# Calculated density and volume per atom for crystals of three elements

The table below lists the density and volume per atom of 11 crystals of three elements, calculated with PBEsol in VASP. The mean atomic mass is obtained from the formula of each compound and is therefore not an outcome of the calculations.

```
crystal           structure  mean atomic mass (u)  density (g/cm³)  volume per atom (Å³)
Li3HSe                Pm-3m                 20.16             2.81                 11.89
SiAsP3     cubic perovskite                 39.19             3.29                 19.76
LaYF6                   R-3                 42.73             3.48                 20.37
ScAl3N4                 P-1                 22.74             3.56                 10.61
YAlSi                  Cmcm                 47.99             4.16                 19.16
GaIn3P4               P-43m                 67.26             4.65                 24.00
BaTiO3                 Amm2                 46.64             6.04                 12.83
GeSb2Te4                R3m                118.08             6.56                 29.90
Sn3Pb5Se8              R-3m                126.49             7.60                 27.64
ZrGeTe               P4/nmm                 97.15             7.65                 21.09
LaRh3C                Pm-3m                 91.93            10.34                 14.77
```

The largest volume per atom in the table belongs to GeSb2Te4 (29.90 Å³), whereas the smallest volume per atom is found for ScAl3N4 (10.61 Å³). Crystals with a larger volume per atom tend to have a higher mean atomic mass as well, although the relation is not strict. The trend does not hold for all pairs. The volume per atom of LaYF6 is larger than that of LaRh3C (20.37 Å³ against 14.77 Å³), but its mean atomic mass is lower (42.73 u against 91.93 u).